# Point defects in crystals that contain oxygen: density of states near the Fermi level, distance to the site's neighbours and change in volume per atom

The table lists the density of states near the Fermi level, distance to the site's neighbours and change in volume per atom of 11 point defects in crystals that contain oxygen, as calculated with PBEsol in VASP 6.6.1.

\begin{tabular}{lrrrrr}
\hline
crystal & crystal structure & defect & DOS within 0.4 eV of the Fermi level (states/eV per atom) & mean distance to neighbours (Å) & change in volume (\%) \\
\hline
VO2 & P4\_2/mnm & W-doped, cell of 24 atoms & 0.5 & 1.93 & 3.0 \\
MgCu2O3 & Pmmn & 8.33\% N & 0.3 & 2.05 & -0.7 \\
La2BiO2 & I4/mmm & 25\% C & 0.5 & 2.37 & 8.5 \\
Ba2ZrTaO6 & P4/mmm & Sr-doped, cell of 30 atoms & 0.2 & 2.89 & -0.6 \\
RuWO5 & Amm2 & 10\% N & 0.3 & 1.85 & -0.1 \\
IrO2 & P4\_2/mnm & Lu-doped, cell of 24 atoms & 0.5 & 2.12 & 3.6 \\
BaBiO3 & C2/m & 16.7\% N & 0.2 & 2.12 & -2.4 \\
TiO & NiAs type & Pb-doped, cell of 36 atoms & 0.5 & 2.47 & 4.8 \\
GeFe2O4 & spinel & In-doped, cell of 28 atoms & 0.5 & 2.04 & 3.1 \\
CaPd3O4 & Pm-3n & H-doped, cell of 32 atoms & 0.3 & 1.84 & -0.7 \\
Ba2TiRuO6 & Fm-3m & Ta-doped, cell of 40 atoms & 0.3 & 1.99 & 1.1 \\
\hline
\end{tabular}

Crystals with a larger change in volume per atom tend to have a higher density of states near the Fermi level as well. This does not hold for every pair. Sr-doped Ba2ZrTaO6 has a larger change in volume per atom than MgCu2O3 with 8.33% N (-0.6 % against -0.7 %), but a lower density of states near the Fermi level (0.2 states/eV per atom against 0.3 states/eV per atom). Averaged over the 3 crystals that contain barium, the change in volume per atom is -0.6 %. For the remaining crystals, the average is 2.7 %. Of all crystals in the table, BaBiO3 with 16.7% N has the smallest change in volume per atom (-2.4 %) and La2BiO2 with 25% C the largest (8.5 %).